## Calculated lattice parameter b, volume per atom and density for crystals of space group Pmma

Below are 12 crystals of space group Pmma. Their lattice parameter b, volume per atom and density come from calculations with GFN1-xTB, run in tblite. Unlike the other columns, the mean atomic mass was not computed. It is simply read off from the formula.

```
crystal   b (Å)  volume per atom (Å³)  density (g/cm³)  mean atomic mass (u)
GeSn     4.3673                 28.30              5.6                    96
SiGeSn   4.1679                 25.72              4.7                    73
Si2GeSn  4.1319                 24.84              4.1                    62
Si4GeSn  4.0703                 23.81              3.5                    51
SiGe     4.0450                 23.10              3.6                    50
Si3Ge    4.0052                 22.48              2.9                    39
SiC      3.5640                 11.56              2.9                    20
Si3C     3.4838                 16.64              2.4                    24
WMoSe4   3.3220                 19.33              8.5                    99
GeC      3.2915                 12.96              5.4                    42
WMoS4    3.2280                 17.32              6.5                    68
NbMoS4   3.2250                 16.94              5.2                    53
```

The density is highest for WMoSe4 (8.5 g/cm³) and lowest for Si3C (2.4 g/cm³). For most crystals here, the mean atomic mass and the density change in the same direction. A higher mean atomic mass usually comes with a higher density.

The tendency does not hold everywhere. Take Si2GeSn and GeC. The mean atomic mass of Si2GeSn is 62 u and that of GeC is 42 u, so Si2GeSn has the higher mean atomic mass. Even so, the density of Si2GeSn is lower than that of GeC, 4.1 g/cm³ compared with 5.4 g/cm³. The atoms of Si2GeSn are heavier than those of GeC, yet Si2GeSn is the less dense of the two. The reason is that they take up more room, 24.84 Å³ per atom against 12.96 Å³. Density is the mean atomic mass divided by the volume per atom, so the extra room more than makes up for the heavier atoms.